**The band gaps of crystals that contain caesium, as calculated**

Here are 9 crystals that contain caesium with their band gaps, calculated with LAK using VASP 6.6.1. The crystal structures were relaxed with PBE before these calculations. As for the mean atomic mass, that is taken from the formula rather than calculated.

```
crystal	structure	band gap (eV)	mean atomic mass (u)
CsLuTeSe	Pmm2	1.7	128.6
Cs2GeSnI6	P4/m	0.6	121.9
Cs4SnPI3	P-6m2	0.0	118.0
Cs3PtO2	P4_2/mnm	0.0	104.3
Cs2GaTlI3F3	R3m	1.5	97.8
CsInCl2	Cmcm	2.0	79.7
Cs2Ca2Br3Cl3	P-6m2	4.9	69.2
CsNaTa2O6	P4/mmm	2.7	61.4
Cs2GeF6	Fm-3m	6.9	50.3
```

The 3 crystals that contain iodine have a mean band gap of 0.7 eV, and the others one of 3.0 eV. There is a tendency for a higher mean atomic mass to come with a smaller band gap. CsLuTeSe and Cs3PtO2 go the other way. The mean atomic mass is 128.6 u for CsLuTeSe and 104.3 u for Cs3PtO2, so higher for CsLuTeSe, but the band gap of CsLuTeSe is larger, 1.7 eV against 0.0 eV.